Overview of the calculated density of states near the Fermi level and Fermi velocity of crystals of two elements

The table collects the calculated density of states near the Fermi level and Fermi velocity of 9 crystals of two elements, obtained with PBE as implemented in Elk 10.4.9. The crystal structures had previously been relaxed with PBEsol. Unlike the other quantities, the mean atomic mass was not calculated but derived from the formula.

\begin{tabular}{lrrrr}
\hline
crystal & structure & DOS within 0.2 eV of the Fermi level (states/eV per atom) & mean atomic mass (u) & mean Fermi velocity (×10⁵ m/s) \\
\hline
ZnAu & R-3m & 0.30 & 131.18 & 10.89 \\
Be3In & P-6m2 & 0.32 & 35.46 & 8.04 \\
InAg & P3m1 & 0.32 & 111.34 & 10.26 \\
Al2Cu & I4/mmm & 0.36 & 39.17 & 11.39 \\
BaAs2 & P6/mmm & 0.48 & 95.72 & 4.13 \\
AlW & Cmmm & 0.49 & 105.41 & 6.82 \\
W3Mo & Fm-3m & 0.51 & 161.87 & 5.25 \\
TiS & NiAs type & 0.55 & 39.96 & 2.65 \\
CuO & zinc blende & 1.15 & 39.77 & 2.81 \\
\hline
\end{tabular}

Values of the density of states near the Fermi level range from 0.30 states/eV per atom for ZnAu to 1.15 states/eV per atom for CuO. Crystals with a higher density of states near the Fermi level tend to have a lower Fermi velocity. An exception to this tendency is provided by Al2Cu and Be3In: Al2Cu has the higher density of states near the Fermi level of the two (0.36 states/eV per atom against 0.32 states/eV per atom), yet its Fermi velocity (11.39 ×10⁵ m/s) is higher than that of Be3In (8.04 ×10⁵ m/s).